The table below lists minimum optical phonon frequency, Debye temperature and elastic constant C11 for 11 crystals of two elements, calculated with PET-OMat-S in UPET.

<table>
<tr><th>crystal</th><th>structure</th><th>min. optical phonon at Γ (cm⁻¹)</th><th>elastic Debye temperature (K)</th><th>C11 (GPa)</th></tr>
<tr><td>Ag2F</td><td>CdI2 type</td><td>77</td><td>203.0</td><td>95.27</td></tr>
<tr><td>NaGe2</td><td>CdI2 type</td><td>108</td><td>205.1</td><td>76.36</td></tr>
<tr><td>ErSc</td><td>WC type</td><td>101</td><td>225.8</td><td>77.83</td></tr>
<tr><td>Si5Sn3</td><td>P-43m</td><td>67</td><td>344.3</td><td>97.29</td></tr>
<tr><td>CoCu4</td><td>R-3m</td><td>68</td><td>371.0</td><td>254.87</td></tr>
<tr><td>ZnO</td><td>wurtzite</td><td>97</td><td>408.6</td><td>180.69</td></tr>
<tr><td>CoCu</td><td>R-3m</td><td>127</td><td>415.2</td><td>305.19</td></tr>
<tr><td>Co7W</td><td>Fm-3m</td><td>92</td><td>455.2</td><td>262.92</td></tr>
<tr><td>CoRh</td><td>P-3m1</td><td>75</td><td>469.6</td><td>405.41</td></tr>
<tr><td>Cr3Re</td><td>P4/mmm</td><td>43</td><td>472.3</td><td>413.25</td></tr>
<tr><td>AlP</td><td>wurtzite</td><td>103</td><td>539.2</td><td>150.82</td></tr>
</table>

Of all entries, AlP has the highest Debye temperature (539.2 K) and Ag2F the lowest (203.0 K). In general, the elastic constant C11 is higher where the Debye temperature is higher. Against the tendency, AlP shows a higher Debye temperature than CoCu (539.2 K against 415.2 K) together with a lower elastic constant C11 (150.82 GPa against 305.19 GPa).